The mean nearest-neighbour distance and density of crystals of space group F-43m that contain chlorine as calculated

I used SIESTA 5.4.2 with WC to calculate the mean nearest-neighbour distance and density of 6 crystals of space group F-43m that contain chlorine. The table collects the results.

```
crystal    mean nearest-neighbour distance (Å)  density (g/cm³)
KAgWCl6                                   2.56            4.278
KCuWCl6                                   2.56            3.984
KNaWCl6                                   2.59            3.476
KLiWCl6                                   2.58            3.422
CsRbSCl6                                  2.61            3.092
Cs2KGaCl6                                 2.75            2.972
```

Where the mean nearest-neighbour distance is larger, the density tends to be lower. One deviation concerns KNaWCl6 and KLiWCl6: with 2.59 Å against 2.58 Å, KNaWCl6 has the larger mean nearest-neighbour distance, yet its density, 3.476 g/cm³, is higher than the 3.422 g/cm³ of KLiWCl6.